### Change in volume per atom, distance to the site's neighbours and maximum gap near the Fermi level of point defects in crystals that contain sulfur: calculated values

Calculations were carried out with VASP 6.6.1 at the PBEsol level for 10 point defects in crystals that contain sulfur. The change in volume per atom, distance to the site's neighbours and maximum gap near the Fermi level obtained are listed below.

```
crystal,crystal structure,defect,change in volume (%),mean distance to neighbours (Å),max. gap near the Fermi level (eV)
CsHSO4,P2_1/c,"K-doped, cell of 28 atoms",-3.28,3.2071,5.6
Fe2S3O12,R-3,"Al-doped, cell of 34 atoms",-2.81,1.8902,1.0
CdZnS2,P3m1,5.56% I,3.72,2.8595,1.3
Zn3CdSeS3,R3m,"Ga-doped, cell of 32 atoms",-0.05,2.3925,1.3
Zn3Cd2S5,R3m,"Cu-doped, cell of 30 atoms",-0.94,2.2935,1.2
FeAsS,P2_1/c,25% Sn,4.59,2.5021,0.3
Na3AuS2,R-3c,25% As,3.77,2.3625,1.6
ZnCd3Se2S2,Pm,"16.7% In, +1.2% biaxial strain in the (001) plane",0.82,2.6337,0.4
Zn3P2S8,P-4n2,"Al-doped, cell of 26 atoms",-0.43,2.2765,1.9
Cd4SeS3,P3m1,25% Al,-2.62,2.4518,0.9
```

No clear relation between the change in volume per atom and the distance to the site's neighbours is apparent in this table. Among the crystals listed, the distance to the site's neighbours is largest for K-doped CsHSO4, at 3.2071 Å, and smallest for Al-doped Fe2S3O12, at 1.8902 Å.